The surface energy, work function and band gap of films with (10-10) faces that contain phosphorus

The surface energy, work function and band gap of 7 films with (10-10) faces that contain phosphorus are given in the table below. None of these values is measured: each was calculated with PBEsol in Quantum ESPRESSO 7.5.

```
crystal,crystal structure,film,surface energy (J/m²),work function (eV),band gap (eV)
Sr3P2(10-10),P-3m1,17.6 Å,1.086,3.521,0.0
WP(10-10),wurtzite,5.2 Å,1.314,4.875,0.0
VP(10-10),NiAs type,5.4 Å,1.903,4.921,0.0
Ni2P(10-10),P-62m,20.1 Å,1.461,5.050,0.0
Ni3Mo2P(10-10),P6_3/mmc,4.1 Å,2.856,4.622,0.0
HfMoP(10-10),P-62m,17.8 Å,2.543,3.987,0.0
NbMnP2(10-10),P-3m1,8.5 Å,1.790,4.956,0.0
```

In this table there is no clear relationship between the band gap and the surface energy. The surface energy is highest for Ni3Mo2P(10-10), at 2.856 J/m², and lowest for Sr3P2(10-10), at 1.086 J/m².